### Computed minimum optical phonon frequency, volume per atom and maximum zone-centre phonon frequency without LO shift for crystals of space group P-6m2 that contain selenium

Here we look at 6 crystals of space group P-6m2 that contain selenium. For each one, the minimum optical phonon frequency, volume per atom and maximum zone-centre phonon frequency without LO shift were computed with SevenNet-l3i5+D3(BJ), using SevenNet 0.13.0, and the results are collected in the table.

```
crystal   min. optical phonon at Γ (cm⁻¹)  volume per atom (Å³)  max. phonon at Γ, no LO shift (cm⁻¹)
MoTeSe                              14.98                  22.0                                   325
GaInSeS                             15.97                  25.7                                   289
MoSeS                               16.88                  18.5                                   461
InSe                                17.14                  29.8                                   213
WMoSe2S2                            18.81                  18.5                                   456
In2SeS                              18.98                  28.1                                   274
```

A crystal with a larger volume per atom will, more often than not, have a lower maximum zone-centre phonon frequency without LO shift. Splitting the table helps here. Crystals that contain indium, 3 in all, average 27.9 Å³ in volume per atom, and the rest average 19.7 Å³.